# Calculated band gaps of crystals of three elements

My calculations with LDA in GPAW gave the band gaps of the 16 crystals of three elements shown in the table. All structures were taken from an earlier relaxation with PBEsol. The mean atomic mass follows from the formula of each crystal and was not obtained from the calculations.

```
crystal	structure	band gap (eV)	mean atomic mass (u)
RbGaO2	Fd-3m	2.5	47
SnSiO4	Imm2	2.7	35
Li2GeO3	Cmc2_1	3.7	22
ZnGeO2	Pm	1.7	43
TaNbP2	C2	0.0	84
TaVO5	P2_1/m	1.4	45
Ta3NbNi8	P3m1	0.0	92
NbVN2	P-6	0.0	43
Hf2GeSn	R3m	0.0	137
TiNiSn	half-Heusler	0.5	75
TiCo2Sn	Heusler	0.0	71
Pd2NCl	P-4m2	0.0	66
HfMoO5	I4mm	0.9	51
Mg3ZnO4	Pm-3m	2.2	25
Cs2MnCl6	Fm-3m	1.4	59
Tl3SbSe3	R3m	0.8	139
```

Crystals with a larger band gap mostly have a lower mean atomic mass, though this is a tendency and not a strict rule. For Cs2MnCl6 and NbVN2, the relation is reversed. The band gap of Cs2MnCl6 is larger (1.4 eV against 0.0 eV), but its mean atomic mass is higher (59 u against 43 u). Tl3SbSe3 and TiCo2Sn also do not follow the pattern. With 0.8 eV, Tl3SbSe3 has the larger band gap of the two (TiCo2Sn has 0.0 eV), but its mean atomic mass is higher: 139 u for Tl3SbSe3 and 71 u for TiCo2Sn.